**Ionisation energy and minimum direct gap for films that contain tellurium**

For 11 films that contain tellurium I ran PBE calculations in CP2K. The table shows the resulting ionisation energy and minimum direct gap. Before these calculations, the geometries had already been relaxed with PBEsol.

```
crystal            crystal structure    film  ionisation energy (eV)  minimum direct gap (eV)
Cd5Te2SeS2(11-20)                R3m   8.7 Å                     5.3                      1.4
Zn5Te4Se(100)                    I-4   9.5 Å                     5.2                      1.4
Sc2GeTe2Se2(010)                Imm2   5.7 Å                     4.9                      1.0
GaCuTeSe(010)                     Cc   8.2 Å                     4.9                      1.1
HgTe(110)                zinc blende   9.2 Å                     4.8                      0.7
Pb3TeSeS(11-20)                 P3m1   8.7 Å                     4.7                      1.1
Ge2SnTe2Se(11-20)               P3m1   8.3 Å                     4.6                      0.8
GeSnTe2(010)                      Cm   6.4 Å                     4.5                      0.5
GeSnTeSe(010)                     Cm   8.4 Å                     4.5                      0.8
Pb3Te2Se(10-10)                P-3m1  11.6 Å                     4.4                      0.4
Sn4Pb2Te3Se3(110)               P2/m   3.8 Å                     4.4                      0.2
```

Crystals with a higher ionisation energy mostly have a larger minimum direct gap as well, though not in every case. One case that doesn't fit is Sc2GeTe2Se2(010) compared with Pb3TeSeS(11-20). The ionisation energy of Sc2GeTe2Se2(010) is 4.9 eV and that of Pb3TeSeS(11-20) is 4.7 eV, but the minimum direct gap of Sc2GeTe2Se2(010) (1.0 eV) is smaller than the 1.1 eV of Pb3TeSeS(11-20). Taking only the 4 crystals that contain tin, the average ionisation energy is 4.5 eV. The remaining crystals average 4.9 eV.